For 9 crystals of three elements, the elastic constant C12 and formation energy were calculated at the PBE level using SIESTA. The results are collected in the following table. The mean atomic mass follows from the formula alone and is not computed.

```
crystal  structure  mean atomic mass (u)  C12 (GPa)  formation energy (eV/atom)
Ta3P2C         R32                   103        164                     -0.5439
YGaN2        P-6m2                    47        127                     -0.8887
TiMoSi2      P-6m2                    50         98                     -0.3637
ZnSnO2         R3m                    54         86                     -1.1991
Sc2InN3     I4/mmm                    41         66                     -1.3753
NaGa2Cd    Heusler                    69         39                     -0.0471
AlSbP2         R3m                    53         34                     -0.0739
HgZnTe2        R3m                   130         28                     -0.2909
Li6LaSc       R-3m                    28         21                      0.2133
```

Reading down the elastic constant C12 column, the highest value is that of Ta3P2C, 164 GPa, and the lowest value is that of Li6LaSc, 21 GPa. Crystals with a higher formation energy tend to have a lower elastic constant C12. An exception: Ta3P2C has a higher formation energy than Sc2InN3 (-0.5439 eV/atom and -1.3753 eV/atom), but the elastic constant C12 of Ta3P2C, 164 GPa, is higher than that of Sc2InN3, 66 GPa. A further exception is NaGa2Cd. Its formation energy is higher than that of HgZnTe2 (-0.0471 eV/atom against -0.2909 eV/atom), yet its elastic constant C12 is higher (39 GPa against 28 GPa).